For 8 crystals that contain oxygen we computed the formation energy, effective hole mass and effective electron mass at the PBE+D3(BJ) level in the unnamed plane-wave code. The results are given in the following table.

```
crystal,formation energy (eV/atom),hole mass (mₑ),electron mass (mₑ)
La3YI4O4 (I4mm),-2.971,0.640,0.877
ZrHf2SnO8 (I-42m),-3.011,1.549,0.856
CsRb5O6 (Imm2),-1.094,2.536,0.661
W3MoS4O4 (Cm),-1.385,0.525,0.653
W3MoO8 (Imm2),-1.904,0.480,0.647
Cs5RbO6 (Imm2),-1.104,1.839,0.597
ZnSn3O4 (P-1),-1.249,1.008,0.471
PbO (Pbcm),-1.116,2.162,0.316
```

The highest formation energy in the table belongs to CsRb5O6 (−1.094 eV/atom), and the lowest to ZrHf2SnO8 (−3.011 eV/atom). There is a tendency for a larger effective hole mass to come with a higher formation energy, with some exceptions. For ZrHf2SnO8 against W3MoS4O4 it works the other way: the larger effective hole mass belongs to ZrHf2SnO8 (1.549 mₑ against 0.525 mₑ), but the formation energy of ZrHf2SnO8 is lower (−3.011 eV/atom against −1.385 eV/atom). Keep in mind that these calculations say nothing about whether each crystal can actually be made. Some are known only on paper.